# Distance to the site's neighbours and substitution energy of point defects in crystals that contain tellurium

Here 11 point defects in crystals that contain tellurium are set side by side by their distance to the site's neighbours and substitution energy. Every value was computed with PET-OMat-S using UPET.

| crystal | crystal structure | defect | mean distance to neighbours (Å) | substitution energy (eV) |
|---|---|---|---|---|
| GeBi2Te4 | – | As-doped, sheet, cell of 28 atoms | 2.830 | 0.50 |
| ScTe | NiAs type | Ti-doped, +1% biaxial strain in the (0001) plane, cell of 36 atoms | 2.893 | 1.22 |
| MgHgTeSe | R3m | Sb-doped, cell of 32 atoms | 2.761 | 1.04 |
| SnPb4TeSe4 | Cm | Sb-doped, cell of 30 atoms | 2.986 | 1.04 |
| MgTe | wurtzite | Sb-doped, cell of 36 atoms | 2.736 | 1.78 |
| HfTeSe | – | Cl-doped, sheet, cell of 36 atoms | 2.714 | −1.48 |
| Sn3TeSe2 | P-3m1 | As-doped, cell of 24 atoms | 2.979 | 0.61 |
| PtTeSe | P-3m1 | Nb-doped, cell of 24 atoms | 2.827 | 0.50 |
| SrTe | rock salt | I-doped, cell of 32 atoms | 3.480 | 0.46 |
| BiSb3Te6 | – | Cl-doped, sheet, cell of 20 atoms | 2.953 | −0.65 |
| NaAuTe | P6_3/mmc | Zn-doped, cell of 24 atoms | 2.745 | 0.03 |

At one end of the range stands Sb-doped MgTe, whose substitution energy of 1.78 eV is the highest here. At the other end is Cl-doped HfTeSe, with −1.48 eV. No consistent relation between the distance to the site's neighbours and the substitution energy emerges from these values. Although Sb-doped MgTe and Cl-doped HfTeSe share almost the same distance to the site's neighbours, namely 2.736 Å and 2.714 Å, they differ markedly in substitution energy, with 1.78 eV and −1.48 eV.

The defect energies assume neutral defects and atoms that are exchanged with the pure elements.